# Calculated maximum shift of a host atom, outward shift of the neighbours and defect formation energy for point defects in crystals that contain arsenic

Here we look at 17 point defects in crystals that contain arsenic. For each one, the table gives the maximum shift of a host atom, outward shift of the neighbours and defect formation energy as calculated with PET-OMat-S using UPET.

| crystal | crystal structure | defect | max. shift of a host atom (Å) | mean outward shift of neighbours (Å) | defect formation energy (eV) |
|---|---|---|---|---|---|
| AlBAs2 | P-4m2 | As-on-Al antisite, cell of 32 atoms | 0.112 | 0.11 | 2.2 |
| Al3GaAs2P2 | Pm | P-on-Al antisite (site 3 of 3), cell of 32 atoms | 0.083 | 0.04 | 2.9 |
| Al3SbAs2 | I-4m2 | As-on-Sb antisite, cell of 30 atoms | 0.143 | -0.14 | -0.8 |
| In4Sb2AsP | P-42m | P-on-Sb antisite, cell of 32 atoms | 0.204 | -0.20 | -0.2 |
| AlAs | I-4m2 | Al vacancy, +1.5% biaxial strain in the (001) plane, cell of 31 atoms | 0.053 | -0.05 | 3.2 |
| Ga4As3P | Pmm2 | As-on-P antisite, cell of 32 atoms | 0.073 | 0.07 | 0.2 |
| Al2Ga3SbAs4 | R3m | Al vacancy (next to 4 As), cell of 29 atoms | 0.214 | -0.11 | 3.5 |
| AlIn2As3 | I-4m2 | As-on-In antisite, cell of 30 atoms | 0.045 | -0.03 | 1.4 |
| K2GeAs2 | Ibam | K vacancy, cell of 29 atoms | 0.362 | 0.02 | 1.5 |
| Al5GaAs2P4 | Cm | Ga-on-As antisite (next to 2 Al and 2 Ga), cell of 36 atoms | 0.100 | 0.04 | 2.6 |
| Al3Sb2As | Imm2 | Al-on-Sb antisite, −1% biaxial strain in the (001) plane, cell of 30 atoms | 0.190 | -0.08 | 2.3 |
| Ga3AsP2 | I-4m2 | Ga vacancy (next to 2 As and 2 P), cell of 29 atoms | 0.373 | -0.24 | 3.5 |
| Ga3In3AsP5 | P3m1 | P-on-Ga antisite (site 2 of 3), cell of 36 atoms | 0.165 | 0.00 | 2.3 |
| As2Te3 | – | Te-on-As antisite, sheet, cell of 30 atoms | 0.656 | 0.22 | 0.5 |
| GaInAs2 | P3m1 | As-on-In antisite, cell of 36 atoms | 0.071 | -0.02 | 1.3 |
| AlInAsP | Pmm2 | Al-on-As antisite, cell of 32 atoms | 0.291 | 0.04 | 2.7 |
| AlGaIn2As4 | R3m | As-on-In antisite (site 1 of 2), cell of 32 atoms | 0.051 | -0.03 | 1.3 |

A quick scan shows that the maximum shift of a host atom ranges from 0.045 Å for the As-on-In antisite in AlIn2As3 up to 0.656 Å for the Te-on-As antisite in As2Te3. In this set of crystals, the defect formation energy does not tell us much about the maximum shift of a host atom. The two show no clear connection. Here is another way to group the data. Taking only the 10 crystals that contain aluminium, the mean maximum shift of a host atom is 0.128 Å. All the others give 0.272 Å.